**Calculated elastic constant C44, longitudinal speed of sound, transverse speed of sound and volume per atom of crystals that contain oxygen**

Below are 7 crystals that contain oxygen. Their elastic constant C44, longitudinal speed of sound, transverse speed of sound and volume per atom come from rev-vdW-DF2 calculations run in VASP.

```
crystal,structure,C44 (GPa),longitudinal speed of sound (km/s),transverse speed of sound (km/s),volume per atom (Å³)
ZnO,zinc blende,63.96,5.80,2.64,12.116
ZnO,P4_2/mnm,31.00,5.62,2.46,12.690
PbTiO3,P4mm,58.28,4.29,2.47,12.785
WO3,ReO3 type,66.54,7.71,4.27,13.977
As2O3,Fd-3m,13.11,2.68,1.66,16.320
P2O3,Fd-3m,6.85,2.65,1.53,16.603
CdO,wurtzite,16.41,4.30,1.56,16.688
```

- In most cases a crystal whose transverse speed of sound is higher than another's also has an elastic constant C44 that is higher.
- Compare As2O3 and CdO: the transverse speed of sound is 1.66 km/s for As2O3 and 1.56 km/s for CdO, while the elastic constant C44 is 13.11 GPa and 16.41 GPa. So here the higher transverse speed of sound goes with the lower elastic constant C44.
- Compare ZnO (P4_2/mnm) and PbTiO3. Their transverse speeds of sound nearly match (2.46 km/s against 2.47 km/s), while their elastic constants C44 are clearly apart (31.00 GPa against 58.28 GPa).
- No crystal here has an elastic constant C44 above that of WO3, which is 66.54 GPa, and none has one below that of P2O3, which is 6.85 GPa.